### Crystals of space group P4/mmm: maximum atomic spin moment, formation energy and density

This page collects calculated maximum atomic spin moment, formation energy and density for 16 crystals of space group P4/mmm. The calculations used PBEsol in SIESTA.

| crystal | max. spin moment of an atom (μB) | formation energy (eV/atom) | density (g/cm³) |
|---|---|---|---|
| LaMnAg2 | 4.0 | 0.1010 | 8.3 |
| Co7Cu | 1.6 | 0.0592 | 9.4 |
| Co2Ni9Pt | 1.7 | -0.0079 | 10.8 |
| ZnCo2Ni | 1.4 | -0.0122 | 9.2 |
| Mn5Co4Pt | 3.3 | -0.0341 | 9.9 |
| ZnFe2Ni | 2.4 | -0.0619 | 8.6 |
| Mn2Ni9Pt | 3.0 | -0.0640 | 10.5 |
| TiAlCu2 | 0.5 | -0.1941 | 6.3 |
| CrMoN2 | 2.3 | -0.5988 | 7.8 |
| TlCoF3 | 2.6 | -1.7892 | 7.8 |
| Ba2FeHgO4 | 2.8 | -2.0171 | 7.2 |
| Ba2MnHgO4 | 2.6 | -2.1684 | 7.2 |
| RbCoF3 | 2.6 | -2.2894 | 4.9 |
| KCoF3 | 2.6 | -2.2963 | 3.9 |
| Sr2MnFeO6 | 2.9 | -2.4376 | 5.8 |
| Sr2VMnO6 | 2.7 | -2.8711 | 5.7 |

- The largest maximum atomic spin moment in the table belongs to LaMnAg2, at 4.0 μB. The smallest belongs to TiAlCu2, at 0.5 μB.
- We see no clear pattern between formation energy and maximum atomic spin moment in this set.
- Among the entries, 6 contain manganese. Their maximum atomic spin moment averages 3.1 μB, while the other crystals average 2.0 μB.

Some of these crystals exist only on paper. Calculations of this kind do not tell us which ones can be made.